For each of 9 crystals that contain antimony, the table shows the formation energy and density of states near the Fermi level. These are calculated values (r2SCAN, the unnamed code).

```
crystal     structure  formation energy (eV/atom)  DOS within 0.2 eV of the Fermi level (states/eV per atom)
Cu2SnSb         P-6m2                        0.01                                                       0.37
NaSb         P6_3/mmc                        0.27                                                       0.69
Ni4CuSn2Sb     I4/mmm                        0.28                                                       0.61
Gd4BiSbO4      P4/mmm                       -2.87                                                       0.13
La2RuSbO6       Fm-3m                       -2.12                                                       0.24
Zr2AlRh4Sb       R-3m                       -0.90                                                       0.38
In2AuSb3        P-3m1                       -0.05                                                       0.52
Ni3Sn2Sb       P6/mmm                       -0.13                                                       0.65
NaSb        rock salt                        0.20                                                       1.09
```

As a rule, a higher formation energy comes with a higher density of states near the Fermi level here, with some exceptions. The tendency does not hold for Cu2SnSb and Ni3Sn2Sb. With 0.01 eV/atom, Cu2SnSb has a higher formation energy than Ni3Sn2Sb (-0.13 eV/atom), while its density of states near the Fermi level, 0.37 states/eV per atom, is lower than that of Ni3Sn2Sb (0.65 states/eV per atom). The density of states near the Fermi level is highest for NaSb (rock salt) (1.09 states/eV per atom) and lowest for Gd4BiSbO4 (0.13 states/eV per atom). Some of these crystals exist only on paper. Whether the others can all be made is not something these calculations show.